Here you find 10 germanium vacancies with their outward shift of the neighbours and defect formation energy, all calculated with PBE using the unnamed plane-wave code.

```
crystal     crystal structure                                      defect  mean outward shift of neighbours (Å)  defect formation energy (eV)
MgZnSiGeO6                 R3                Ge vacancy, cell of 39 atoms                                  0.22                           9.5
GeC7                    P-43m                Ge vacancy, cell of 63 atoms                                 −0.07                           2.4
CdCu2GeSe4              I-42m                Ge vacancy, cell of 31 atoms                                 −0.14                           2.5
Ta5Ge3                 I4/mcm  Ge vacancy (9-fold site), cell of 31 atoms                                 −0.10                           0.7
HfGeO4                   Cmmm                Ge vacancy, cell of 47 atoms                                  0.27                          10.2
LaCu2Ge2               I4/mmm                Ge vacancy, cell of 24 atoms                                 −0.17                           2.1
SiGe3                      Cm  Ge vacancy (site 8 of 9), cell of 35 atoms                                 −0.25                           2.4
Si2GeN4                  Imma                Ge vacancy, cell of 55 atoms                                  0.08                           6.4
SiGe6Sn5                 P31m  Ge vacancy (site 1 of 3), cell of 35 atoms                                 −0.23                           1.6
Ge3N4                  P6_3/m                Ge vacancy, cell of 27 atoms                                  0.02                           8.8
```

Crystals with a larger outward shift of the neighbours mostly have a higher defect formation energy as well. There are exceptions, such as the Ge vacancy in Ta5Ge3 and the Ge vacancy in SiGe3: the Ge vacancy in Ta5Ge3 has the larger outward shift of the neighbours (−0.10 Å against −0.25 Å), yet its defect formation energy is lower (0.7 eV against 2.4 eV). No crystal in the table has an outward shift of the neighbours above that of the Ge vacancy in HfGeO4 (0.27 Å) or below that of the Ge vacancy in SiGe3 (−0.25 Å).

For the defect energies, the defects are neutral and any atom added or removed is exchanged with its pure element.